Below are density and mean nearest-neighbour distance for 17 crystals of three elements. These are calculated values, obtained with PET-MAD-S 1.6 in UPET.

| crystal | density (g/cm³) | mean nearest-neighbour distance (Å) |
|---|---|---|
| TaSiGe2 (P3m1) | 6.50 | 2.4349 |
| AlBAs2 (Cm) | 4.02 | 2.1511 |
| CdSnAs2 (R-3m) | 6.98 | 2.8283 |
| BaFe2P2 (I4/mmm) | 5.75 | 2.4198 |
| Ga3As2P (Imm2) | 4.92 | 2.3954 |
| CsGeI3 (cubic perovskite) | 4.64 | 3.2169 |
| CdZnS2 (Pmmn) | 5.52 | 2.5484 |
| Ti4CN3 (Pm-3m) | 5.25 | 2.1334 |
| Ti2CN (Pmmn) | 5.12 | 2.1272 |
| TiTaN2 (P3m1) | 8.61 | 1.9635 |
| NiCu2Sn (Pmmn) | 9.44 | 2.5933 |
| Nb2InC (P6_3/mmc) | 8.17 | 2.4016 |
| TaTlF8 (Amm2) | 6.62 | 1.9898 |
| Al5Sb3As2 (Imm2) | 4.04 | 2.5378 |
| AuPdSn2 (P-3m1) | 10.49 | 2.7692 |
| Al2TeC (R3m) | 4.18 | 2.1454 |
| Si5GeN8 (R-3m) | 4.54 | 1.8120 |

For CsGeI3 the mean nearest-neighbour distance is 3.2169 Å, the largest value here. For Si5GeN8 it is 1.8120 Å, the smallest value. Knowing the mean nearest-neighbour distance of a crystal here says little about its density. The mean nearest-neighbour distance is 2.3954 Å for Ga3As2P and 2.4016 Å for Nb2InC, almost equal. The density, however, is 4.92 g/cm³ and 8.17 g/cm³.